### Formation energy, volume per atom and band gap in crystals of space group P-3m1 that contain chlorine, computed values

We ran PBE calculations in VASP for 8 crystals of space group P-3m1 that contain chlorine. The table shows the resulting formation energy, volume per atom and band gap. Compared with measurements, PBE usually overestimates volumes slightly. Densities are therefore slightly underestimated. These calculations do not show whether all of these crystals can be made. Some exist only on paper.

| crystal | formation energy (eV/atom) | volume per atom (Å³) | band gap (eV) |
|---|---|---|---|
| Al2GaCl9 | -1.08 | 26.42 | 0.00 |
| MnTl2CoCl6 | -0.93 | 26.31 | 0.00 |
| Cs3BrCl2 | -1.91 | 39.03 | 4.71 |
| K3BrCl2 | -1.85 | 29.92 | 4.47 |
| K2ZrWCl6 | -1.29 | 26.25 | 0.42 |
| Ca2NCl | -1.51 | 19.59 | 2.20 |
| Cs4VBiCl12 | -1.51 | 34.57 | 0.00 |
| Rb3BrCl2 | -1.86 | 33.76 | 4.45 |

Going down a group gives this series: K3BrCl2 4.47 eV, Rb3BrCl2 4.45 eV, Cs3BrCl2 4.71 eV. The band gap shows no steady rise or fall. As a rule, a higher formation energy comes with a smaller band gap. There may be exceptions.

Compare K2ZrWCl6 (formation energy -1.29 eV/atom, band gap 0.42 eV) with Cs4VBiCl12 (formation energy -1.51 eV/atom, band gap 0.00 eV). K2ZrWCl6 has the higher formation energy, yet the larger band gap. The mean band gap is 4.54 eV for the 3 crystals that contain bromine. It is 0.52 eV for the remaining crystals.